## Crystals that contain lithium compared by Poisson's ratio and shear modulus

For 6 crystals that contain lithium, the Poisson's ratio and shear modulus below were calculated with vdW-DF2 in SIESTA.

```
crystal  structure  Poisson's ratio  shear modulus (GPa)
Li8PH2N        I-4             0.24                22.65
Li4PH       I4_1/a             0.23                19.19
Li3Au        Fm-3m             0.34                12.97
Li3Ag        Fm-3m             0.37                 8.97
Li3Zn        Fm-3m             0.35                 8.04
Li3Cd        Fm-3m             0.37                 7.58
```

Where the Poisson's ratio is higher, the shear modulus tends to be lower. Li8PH2N and Li4PH go against it. Although the Poisson's ratio of Li8PH2N (0.24) is higher than that of Li4PH (0.23), its shear modulus (22.65 GPa) is higher than the 19.19 GPa of Li4PH. The highest shear modulus belongs to Li8PH2N, at 22.65 GPa, and the lowest shear modulus to Li3Cd, at 7.58 GPa.